Surface energy and ionisation energy for films that contain zinc

The values in the table are not measured but calculated: surface energy and ionisation energy for 15 films that contain zinc, obtained with PBEsol in GPAW.

```
crystal	crystal structure	film	surface energy (J/m²)	ionisation energy (eV)
Zn5Te4Se(100)	I-4	4.7 Å	0.5	5.5
ZnSiO3(100)	C2/m	5.9 Å	0.7	6.9
Zn2BeSeS2(010)	Imm2	11.1 Å	0.6	5.8
Zn3HgS4(010)	Cm	5.8 Å	0.4	6.1
Mg5ZnO6(100)	C2/m	6.3 Å	1.0	5.1
Zn4SeS3(11-20)	P3m1	7.7 Å	0.4	6.1
TiZnO3(11-20)	R-3	7.6 Å	1.1	7.0
MgZn4S5(100)	I-4	17.1 Å	1.0	6.0
ZnO(10-10)	wurtzite	5.6 Å	0.9	5.9
Zn3SeS2(010)	Imm2	5.8 Å	0.6	5.7
ZnCd3Se4(010)	Cm	10.5 Å	0.3	5.8
ZnSiS3(010)	Cc	5.6 Å	0.5	6.4
Na2ZnSnO4(010)	C2/m	4.7 Å	1.4	4.2
ZnTe(10-10)	P6_3mc	3.7 Å	0.3	5.4
ZnHgSe2(10-10)	P6_3mc	3.6 Å	0.2	5.4
```

If we sort the crystals by ionisation energy, the surface energy goes up and down without a clear pattern.